Listed: maximum gap near the Fermi level and maximum atomic spin moment of 11 point defects in crystals that contain oxygen, computed with LDA in VASP 6.6.1. Structures were relaxed beforehand with PBE, not with the method used here.

```json
[
  {"crystal": "Y2O3", "crystal structure": "Ia-3", "defect": "Ti-doped, cell of 40 atoms", "max. gap near the Fermi level (eV)": 3.56, "max. spin moment of an atom (μB)": 0.8},
  {"crystal": "LuBi2ClO4", "crystal structure": "P4/mmm", "defect": "12.5% Ti", "max. gap near the Fermi level (eV)": 1.68, "max. spin moment of an atom (μB)": 0.6},
  {"crystal": "HfO2", "crystal structure": "P4_2/nmc", "defect": "Hf vacancy, +1% biaxial strain in the (001) plane, cell of 23 atoms", "max. gap near the Fermi level (eV)": 3.57, "max. spin moment of an atom (μB)": 0.5},
  {"crystal": "LiO", "crystal structure": "P6_3/mmc", "defect": "Li interstitial, cell of 33 atoms", "max. gap near the Fermi level (eV)": 1.27, "max. spin moment of an atom (μB)": 0.4},
  {"crystal": "Mg2As2O7", "crystal structure": "C2/m", "defect": "Si-doped, cell of 33 atoms", "max. gap near the Fermi level (eV)": 2.99, "max. spin moment of an atom (μB)": 0.3},
  {"crystal": "SnO2", "crystal structure": "P4_2/mnm", "defect": "F interstitial, cell of 25 atoms", "max. gap near the Fermi level (eV)": 0.35, "max. spin moment of an atom (μB)": 0.3},
  {"crystal": "ZrHf3O8", "crystal structure": "P1", "defect": "P-doped, cell of 24 atoms", "max. gap near the Fermi level (eV)": 1.71, "max. spin moment of an atom (μB)": 0.3},
  {"crystal": "BaO2", "crystal structure": "I4/mmm", "defect": "6.25% Cl", "max. gap near the Fermi level (eV)": 2.61, "max. spin moment of an atom (μB)": 0.2},
  {"crystal": "KIO4", "crystal structure": "I4_1/a", "defect": "S-doped, cell of 24 atoms", "max. gap near the Fermi level (eV)": 2.82, "max. spin moment of an atom (μB)": 0.2},
  {"crystal": "SiO2", "crystal structure": "P4_12_12", "defect": "B-doped, cell of 24 atoms", "max. gap near the Fermi level (eV)": 5.19, "max. spin moment of an atom (μB)": 0.2},
  {"crystal": "Mg2SnO4", "crystal structure": "Imma", "defect": "In-doped, cell of 28 atoms", "max. gap near the Fermi level (eV)": 2.47, "max. spin moment of an atom (μB)": 0.2}
]
```

No consistent trend links the maximum gap near the Fermi level to the maximum atomic spin moment across these crystals. A close match in maximum gap near the Fermi level is found for Ti-doped Y2O3 and the Hf vacancy in HfO2, at 3.56 eV and 3.57 eV. In maximum atomic spin moment they are clearly apart, at 0.8 μB and 0.5 μB. The maximum gap near the Fermi level ranges from 0.35 eV for the F interstitial in SnO2 to 5.19 eV for B-doped SiO2.